# Table of density of states near the Fermi level and defect formation energy for point defects in crystals that contain indium

Each row gives the calculated density of states near the Fermi level and defect formation energy for one of 13 point defects in crystals that contain indium. The calculations used PBEsol, run in VASP 6.6.1.

```
crystal      crystal structure                                               defect  DOS within 0.4 eV of the Fermi level (states/eV per atom)  defect formation energy (eV)
MnInO3                P6_3/mmc            O vacancy (3-fold site), cell of 29 atoms                                                      0.195                         3.891
Mn6GaInC2                Fm-3m                         In vacancy, cell of 39 atoms                                                      0.905                         2.702
YInPt                    P-62m  Pt vacancy (next to 3 In and 6 Y), cell of 26 atoms                                                      0.629                         2.689
In2Ag9Sn                  Cmmm                    Sn interstitial, cell of 25 atoms                                                      0.278                         2.619
In3Bi2Sb                  P3m1           Bi vacancy (site 1 of 2), cell of 23 atoms                                                      0.286                         1.718
GaIn3Sb2As2                 Pm                    In interstitial, cell of 33 atoms                                                      0.403                         1.107
AlInSbAs                   R3m                  In-on-As antisite, cell of 28 atoms                                                      0.428                         0.997
InSb                      Cmcm           In vacancy (site 2 of 2), cell of 23 atoms                                                      0.415                         0.689
GaInPt            half-Heusler                  Pt-on-In antisite, cell of 24 atoms                                                      0.354                         0.535
Ga2InAu2              P6_3/mmc                  Ga-on-In antisite, cell of 30 atoms                                                      0.326                         0.132
InBiSbAs                   R3m                  Bi-on-As antisite, cell of 28 atoms                                                      0.539                        -0.041
GaIn2SbAs2                P3m1                  As-on-Sb antisite, cell of 24 atoms                                                      0.070                        -0.426
Hf3InN4                  Pm-3m                  Hf-on-In antisite, cell of 32 atoms                                                      0.284                        -4.898
```

No clear relation between density of states near the Fermi level and defect formation energy is apparent in this table. The defects carry no charge. Atoms removed or added are exchanged with the pure elements.